For 15 films with (110) faces, surface energy and mean nearest-neighbour distance were calculated with CHGNet 0.3.0 in the chgnet package. The table sums up what came out.

```json
[
  {"crystal": "Mo(110)", "crystal structure": "bcc", "film": "13.4 Å", "surface energy (J/m²)": 1.9, "mean nearest-neighbour distance (Å)": 2.69},
  {"crystal": "Co(110)", "crystal structure": "fcc", "film": "10.0 Å", "surface energy (J/m²)": 1.7, "mean nearest-neighbour distance (Å)": 2.40},
  {"crystal": "Hf(110)", "crystal structure": "fcc", "film": "4.7 Å", "surface energy (J/m²)": 1.6, "mean nearest-neighbour distance (Å)": 2.96},
  {"crystal": "Fe(110)", "crystal structure": "bcc", "film": "4.0 Å", "surface energy (J/m²)": 1.3, "mean nearest-neighbour distance (Å)": 2.45},
  {"crystal": "AlFe(110)", "crystal structure": "CsCl type", "film": "10.3 Å", "surface energy (J/m²)": 1.3, "mean nearest-neighbour distance (Å)": 2.48},
  {"crystal": "Hf2VRh(110)", "crystal structure": "P4/mmm", "film": "6.8 Å", "surface energy (J/m²)": 1.2, "mean nearest-neighbour distance (Å)": 2.77},
  {"crystal": "FeCo2Si(110)", "crystal structure": "Heusler", "film": "5.9 Å", "surface energy (J/m²)": 1.1, "mean nearest-neighbour distance (Å)": 2.37},
  {"crystal": "FeSbO4(110)", "crystal structure": "I4_1md", "film": "7.1 Å", "surface energy (J/m²)": 0.8, "mean nearest-neighbour distance (Å)": 1.97},
  {"crystal": "ScS(110)", "crystal structure": "rock salt", "film": "3.6 Å", "surface energy (J/m²)": 0.6, "mean nearest-neighbour distance (Å)": 2.52},
  {"crystal": "GdVO4(110)", "crystal structure": "I4_1/amd", "film": "10.3 Å", "surface energy (J/m²)": 0.6, "mean nearest-neighbour distance (Å)": 1.83},
  {"crystal": "CrAu4(110)", "crystal structure": "I4/m", "film": "4.6 Å", "surface energy (J/m²)": 0.4, "mean nearest-neighbour distance (Å)": 2.72},
  {"crystal": "MnRhP4(110)", "crystal structure": "P2/m", "film": "4.8 Å", "surface energy (J/m²)": 0.3, "mean nearest-neighbour distance (Å)": 2.24},
  {"crystal": "PbSe(110)", "crystal structure": "rock salt", "film": "15.4 Å", "surface energy (J/m²)": 0.2, "mean nearest-neighbour distance (Å)": 3.00},
  {"crystal": "MgZnSe2(110)", "crystal structure": "P4/mmm", "film": "13.6 Å", "surface energy (J/m²)": 0.1, "mean nearest-neighbour distance (Å)": 2.62},
  {"crystal": "CuBr(110)", "crystal structure": "zinc blende", "film": "10.1 Å", "surface energy (J/m²)": 0.0, "mean nearest-neighbour distance (Å)": 2.43}
]
```

Knowing the mean nearest-neighbour distance of a crystal here tells you little about its surface energy.